Crystals that contain indium: calculated effective hole mass and band gap

For 11 crystals that contain indium, the effective hole mass and band gap were calculated with PBE in VASP. The results are given in the following table.

```json
[
  {"crystal": "Al3In3SbAs3P2 (P31m)", "hole mass (mₑ)": 0.138, "band gap (eV)": 0.602},
  {"crystal": "Al3In4P7 (R3m)", "hole mass (mₑ)": 0.234, "band gap (eV)": 1.189},
  {"crystal": "Y2ScInN4 (Cmme)", "hole mass (mₑ)": 0.385, "band gap (eV)": 0.817},
  {"crystal": "Sc4In3N7 (R3m)", "hole mass (mₑ)": 0.430, "band gap (eV)": 0.821},
  {"crystal": "Sc5InN6 (P2/m)", "hole mass (mₑ)": 0.436, "band gap (eV)": 0.537},
  {"crystal": "ZnIn2S4 (I-4)", "hole mass (mₑ)": 0.460, "band gap (eV)": 1.566},
  {"crystal": "Al3InO6 (R32)", "hole mass (mₑ)": 1.905, "band gap (eV)": 3.479},
  {"crystal": "YGa2InO6 (P-3m1)", "hole mass (mₑ)": 1.957, "band gap (eV)": 1.726},
  {"crystal": "ZrIn2PbO6 (R32)", "hole mass (mₑ)": 2.117, "band gap (eV)": 1.760},
  {"crystal": "ScIn3O6 (Cm)", "hole mass (mₑ)": 2.323, "band gap (eV)": 1.570},
  {"crystal": "AlInI6O18 (P3)", "hole mass (mₑ)": 2.916, "band gap (eV)": 3.349}
]
```

Of the crystals in the table, AlInI6O18 has the largest effective hole mass, at 2.916 mₑ, and Al3In3SbAs3P2 has the smallest, at 0.138 mₑ. A tendency is apparent: where the band gap is larger, the effective hole mass is usually larger as well. One exception is Al3In4P7, compared with Sc5InN6. Although the band gap of Al3In4P7 is larger (1.189 eV against 0.537 eV), its effective hole mass (0.234 mₑ) is smaller than that of Sc5InN6 (0.436 mₑ). Separating the 5 crystals that contain oxygen from the rest gives mean effective hole masses of 2.244 mₑ and 0.347 mₑ, respectively.